The table lists 16 point defects in crystals that contain cadmium with their change in volume per atom and distance to the site's neighbours. We calculate all values with PBEsol in VASP.

| crystal | crystal structure | defect | change in volume (%) | mean distance to neighbours (Å) |
|---|---|---|---|---|
| HgCdSe2 | Pmn2_1 | 25% Bi | 3.492 | 2.8832 |
| ZnCdTeSe | R3m | Sb-doped, cell of 28 atoms | 3.288 | 2.9613 |
| LiCd | R-3m | 25% In | 3.022 | 3.0088 |
| Cd2HgTe3 | P3m1 | Tl-doped, cell of 24 atoms | 1.950 | 2.9827 |
| Zn2CdSe3 | P3m1 | In-doped, cell of 24 atoms | 1.535 | 2.6603 |
| Mg2ZnCdS4 | R3m | Cl-doped, cell of 32 atoms | 1.319 | 2.7203 |
| Zn3CdTe2S2 | Cmm2 | 16.7% Ga, −2% biaxial strain in the (010) plane | 1.247 | 2.5312 |
| ZnCdTe2 | R3m | Al-doped, −3% biaxial strain in the (0001) plane, cell of 28 atoms | 1.236 | 2.6504 |
| Ga2CdO4 | spinel | 12.5% N | 0.773 | 2.0313 |
| CdO | wurtzite | Y-doped, −1% biaxial strain in the (0001) plane, cell of 36 atoms | 0.433 | 2.1409 |
| Zn2Cd2SeS3 | P3m1 | 8.33% P | -0.068 | 2.4234 |
| Cd5Te4S | R3m | As-doped, cell of 30 atoms | -1.643 | 2.5686 |
| CdTe | zinc blende | Pt-doped, cell of 32 atoms | -1.730 | 2.5984 |
| Zn2CdO3 | P3m1 | Ga-doped, cell of 36 atoms | -1.959 | 1.8614 |
| Cd2SeS | P3m1 | 25% Ga | -2.451 | 2.4954 |
| CdSe | wurtzite | 5.56% Be | -2.729 | 2.2879 |

- The change in volume per atom and the distance to the site's neighbours tend to rise together. A larger change in volume per atom usually goes with a larger distance to the site's neighbours.
- An exception is Ga2CdO4 with 12.5% N against Pt-doped CdTe: Ga2CdO4 with 12.5% N has the larger change in volume per atom of the two (0.773 % against -1.730 %), yet its distance to the site's neighbours of 2.0313 Å is smaller than that of Pt-doped CdTe (2.5984 Å).
- CdSe with 5.56% Be shows the smallest change in volume per atom, -2.729 %. HgCdSe2 with 25% Bi shows the largest, 3.492 %.